The work function and mean nearest-neighbour distance of 6 films with (111) faces that contain silver are given below. Each value is a calculated result. The calculations used PBEsol in VASP 6.6.1.

```
crystal         crystal structure                     film  work function (eV)  mean nearest-neighbour distance (Å)
Ag(111)                       fcc                    7.0 Å                 4.5                                2.852
Li3Mg2Ag3(111)                  –   9 Å, Li at the surface                 3.9                                2.777
Zn2Ag3Pt3(111)                  –   9 Å, Pt at the surface                 5.3                                2.684
Ni2Cu3Ag3(111)                  –   8 Å, Ag at the surface                 4.9                                2.463
InAg3(111)             Cu3Au type                    4.8 Å                 4.4                                2.920
La3Mg2Ag3(111)                  –  12 Å, Ag at the surface                 3.5                                3.007
```

The mean nearest-neighbour distance ranges from 2.463 Å to 3.007 Å. The low end is Ni2Cu3Ag3(111). The high end is La3Mg2Ag3(111). The mean nearest-neighbour distance mostly falls as the work function grows. A few crystals may break this pattern. Ag(111) and Li3Mg2Ag3(111) go against this tendency. Ag(111) has the larger work function, 4.5 eV against 3.9 eV. Yet its mean nearest-neighbour distance is larger, 2.852 Å against 2.777 Å.